I calculated the band gaps of 14 crystals that contain silicon with G0W0@PBE, using VASP, and put the results in the table below. The structures were relaxed beforehand with PBEsol, not with the method used for these values. I didn't compute the mean atomic mass. It is simply worked out from the formula.

| crystal | structure | band gap (eV) | mean atomic mass (u) |
|---|---|---|---|
| MgSiP2 | I-42d | 1.942 | 29 |
| SiGe3O8 | C2/m | 4.587 | 31 |
| SiGeN2O | P2_1 | 5.947 | 29 |
| Si3GeO8 | Cmmm | 6.632 | 24 |
| Si5Sn | I-4m2 | 0.757 | 43 |
| Zr3SiO8 | C2/m | 3.980 | 36 |
| Li2SiO3 | Cmc2_1 | 8.138 | 15 |
| Mg2SiSnN4 | I-4 | 3.450 | 31 |
| ZrHfSiGeO8 | Pm | 4.371 | 42 |
| TiSiN2O | Cc | 4.357 | 24 |
| Si2SnC3 | I-4m2 | 1.776 | 35 |
| ScAuSi | half-Heusler | 0.500 | 90 |
| TiSi2GeN4O2 | P1 | 4.758 | 26 |
| Si2Sn | I-4m2 | 0.686 | 58 |

The band gap and the mean atomic mass run against each other fairly well: a larger band gap mostly means a lower mean atomic mass, with some exceptions. It doesn't hold for every pair. For ZrHfSiGeO8 I get a band gap of 4.371 eV and a mean atomic mass of 42 u, for MgSiP2 a band gap of 1.942 eV and a mean atomic mass of 29 u, so ZrHfSiGeO8 has the larger band gap but its mean atomic mass is higher. I also see this with SiGeN2O compared to TiSiN2O. The band gap of SiGeN2O is larger, 5.947 eV against 4.357 eV, while its mean atomic mass is higher, 29 u against 24 u. Taking only the 8 crystals that contain oxygen, the average band gap is 5.346 eV. The remaining crystals average 1.518 eV. I get the largest band gap for Li2SiO3, 8.138 eV, and the smallest band gap for ScAuSi, 0.500 eV. Keep in mind that these calculations say nothing about whether every crystal here can be made. Some are only hypothetical.